## Work function and density of states near the Fermi level of single layers

For 12 single layers we calculated work function and density of states near the Fermi level with LDA, using PySCF, and collected the results in the table. Structural relaxation was done beforehand, with PBE+D3(BJ).

| crystal | work function (eV) | DOS within 0.2 eV of the Fermi level (states/eV per atom) |
|---|---|---|
| YCl | 5.2 | 1.57 |
| LaBr2 | 4.6 | 1.29 |
| TaSe2 | 5.5 | 0.79 |
| NbO2 | 7.8 | 0.73 |
| TaVTe4 | 4.7 | 0.54 |
| Nb3Cl8 | 4.9 | 0.48 |
| AlSb | 4.4 | 0.46 |
| NbWS4 | 6.2 | 0.44 |
| TaMoS4 | 6.1 | 0.43 |
| In2Te3 | 5.5 | 0.41 |
| Bi3Se4 | 4.8 | 0.35 |
| As2TeC2 | 4.7 | 0.25 |

Knowing the density of states near the Fermi level of a crystal in this table tells little about its work function. For the work function, the two ends of the table are AlSb at 4.4 eV and NbO2 at 7.8 eV.